This table lists the minimum direct gaps of 8 crystals that contain oxygen, which I calculated with LDA (VWN) in FLEUR. The structures used here had already been relaxed with PBEsol. The mean atomic mass follows from the chemical formula alone, so it is not a computed result.

```
crystal           mean atomic mass (u)  minimum direct gap (eV)
CaTiO3 (R3m)                      27.2                     2.96
MgZn2O3 (P3m1)                    33.8                     1.24
AlInO3 (R32)                      38.0                     2.83
GeSn3O8 (Immm)                    46.4                     0.91
WMoO6 (Fm-3m)                     47.0                     0.16
Sr2CaWO6 (Fm-3m)                  49.5                     2.80
ZnCdSn2O6 (R3)                    51.1                     1.27
HfO2 (rutile)                     70.2                     3.83
```

In this table HfO2 reaches the largest minimum direct gap, 3.83 eV, while WMoO6 has the smallest minimum direct gap, 0.16 eV. I could not find a clear link between the mean atomic mass and the minimum direct gap in these data.